We calculated the band gaps of 12 crystals of four elements with rev-vdW-DF2+U, running the calculations in VASP. The table gathers the results. Before these calculations, the crystal structures had been relaxed with a different method, PBEsol. Unlike the other values, the mean atomic mass is simply worked out from the formula of each crystal.

| crystal | structure | band gap (eV) | mean atomic mass (u) |
|---|---|---|---|
| KNaNiF4 | I4mm | 3.95 | 28.11 |
| SrZrAl2O6 | R32 | 3.61 | 32.88 |
| Y2TiCoO6 | Fm-3m | 0.00 | 38.06 |
| SrHfAl2O6 | R32 | 3.73 | 41.61 |
| BaSrTi2O6 | Pmm2 | 2.22 | 41.67 |
| RbTiCuN2 | P-4m2 | 1.15 | 44.98 |
| BaSrZr2O6 | Pmm2 | 3.32 | 50.34 |
| BaZr2PbO6 | I4mm | 3.39 | 62.30 |
| Ta2NbWO8 | Imm2 | 0.00 | 63.89 |
| BaSn2PbO6 | I4mm | 1.09 | 67.79 |
| Hf2TiN2O | I4/mmm | 0.00 | 74.81 |
| Hf2TiP2O | I4/mmm | 0.00 | 80.47 |

Splitting the table helps here. Crystals that contain zirconium, 3 in all, average 3.44 eV in band gap, and the rest average 1.35 eV. There is a tendency here, though not a strict law. A higher mean atomic mass generally goes with a smaller band gap. Not every pair follows this rule. BaZr2PbO6 has a higher mean atomic mass than Y2TiCoO6 (62.30 u against 38.06 u), yet its band gap is larger: 3.39 eV against 0.00 eV.